This entry records the distance to the site's neighbours and change in volume per atom of 12 point defects in crystals that contain silicon. The values came from GFN1-xTB calculations run in tblite.

| crystal | crystal structure | defect | mean distance to neighbours (Å) | change in volume (%) |
|---|---|---|---|---|
| Si3Ge4Sn | Cm | 6.25% C | 2.101 | -4.73 |
| CoSi | P2_13 | Pt-doped, cell of 32 atoms | 2.663 | 2.13 |
| Si5Sn3 | P3m1 | 16.7% Al | 2.516 | -1.83 |
| Si9Ge7 | P3m1 | Al-doped, cell of 48 atoms | 2.481 | 0.63 |
| SiGe3 | P3m1 | Al-doped, cell of 32 atoms | 2.475 | 0.67 |
| Si2Ge | Cm | 3.12% P | 2.404 | -0.74 |
| SiGe | C2/c | Sb-doped, cell of 32 atoms | 2.649 | 0.78 |
| SiC | wurtzite | N-doped, +1.5% biaxial strain in the (0001) plane, cell of 36 atoms | 1.938 | 0.17 |
| Si4Sn | C2/m | 25% Bi | 2.705 | 1.00 |
| SiGe2Sn | Pmm2 | 8.33% As | 2.550 | -0.17 |
| SiSn | Pmma | 25% Sb | 2.727 | 2.65 |
| Si3Sn | R3 | Al-doped, cell of 24 atoms | 2.567 | -0.89 |

In most cases, a crystal with a larger distance to the site's neighbours also showed a larger change in volume per atom. One case ran the other way: Si5Sn3 with 16.7% Al, with the larger distance to the site's neighbours (2.516 Å against 1.938 Å for N-doped SiC), had a change in volume per atom of -1.83 %, smaller than the 0.17 % of N-doped SiC. Al-doped Si3Sn and Al-doped SiGe3 also went against the trend. Al-doped Si3Sn had the larger distance to the site's neighbours of the two (2.567 Å against 2.475 Å), but its change in volume per atom was smaller, at -0.89 % against 0.67 % for Al-doped SiGe3. The change in volume per atom was largest for SiSn with 25% Sb (2.65 %) and smallest for Si3Ge4Sn with 6.25% C (-4.73 %).